### Crystals of space group I-4m2 that contain nitrogen, formation energy and mean nearest-neighbour distance

The table holds 16 crystals of space group I-4m2 that contain nitrogen with their formation energy and mean nearest-neighbour distance, all calculated with r2SCAN using VASP.

<table>
<tr><th>crystal</th><th>formation energy (eV/atom)</th><th>mean nearest-neighbour distance (Å)</th></tr>
<tr><td>Sc3Ti2N3O4</td><td>-2.4650</td><td>1.98</td></tr>
<tr><td>Sc3Si2N3O4</td><td>-2.3546</td><td>1.91</td></tr>
<tr><td>ZrHfTi2N4</td><td>-1.9435</td><td>2.18</td></tr>
<tr><td>Sc3Ge2N3O4</td><td>-1.7692</td><td>1.96</td></tr>
<tr><td>Hf2NbAlN4</td><td>-1.5419</td><td>2.10</td></tr>
<tr><td>Zr2TiMoN4</td><td>-1.5147</td><td>2.18</td></tr>
<tr><td>HfMoCN</td><td>-0.8675</td><td>2.16</td></tr>
<tr><td>Ti2W2CN</td><td>-0.5639</td><td>2.04</td></tr>
<tr><td>Al2InAs2N</td><td>-0.4901</td><td>2.26</td></tr>
<tr><td>AlIn2PN2</td><td>-0.4479</td><td>2.13</td></tr>
<tr><td>AlIn2AsN2</td><td>-0.3967</td><td>2.15</td></tr>
<tr><td>AlIn2As2N</td><td>-0.2435</td><td>2.34</td></tr>
<tr><td>In5As4N</td><td>-0.2233</td><td>2.52</td></tr>
<tr><td>GaIn2As2N</td><td>-0.1809</td><td>2.35</td></tr>
<tr><td>AlSb2As2N</td><td>0.2713</td><td>2.37</td></tr>
<tr><td>Au4NCl</td><td>0.5532</td><td>2.21</td></tr>
</table>

Of all rows, Au4NCl shows the highest formation energy, at 0.5532 eV/atom. The lowest formation energy belongs to Sc3Ti2N3O4, at -2.4650 eV/atom. On the whole the formation energy goes up with the mean nearest-neighbour distance, with some exceptions. One exception is ZrHfTi2N4: its mean nearest-neighbour distance is larger than that of Ti2W2CN (2.18 Å against 2.04 Å), yet its formation energy is lower (-1.9435 eV/atom against -0.5639 eV/atom). Zr2TiMoN4 and AlIn2PN2 likewise do not fit. I get a larger mean nearest-neighbour distance for Zr2TiMoN4 (2.18 Å) than for AlIn2PN2 (2.13 Å), and still the formation energy of Zr2TiMoN4 (-1.5147 eV/atom) is lower than that of AlIn2PN2 (-0.4479 eV/atom). Taking only the 3 crystals that contain oxygen, I get a mean formation energy of -2.1963 eV/atom. The others give -0.5838 eV/atom.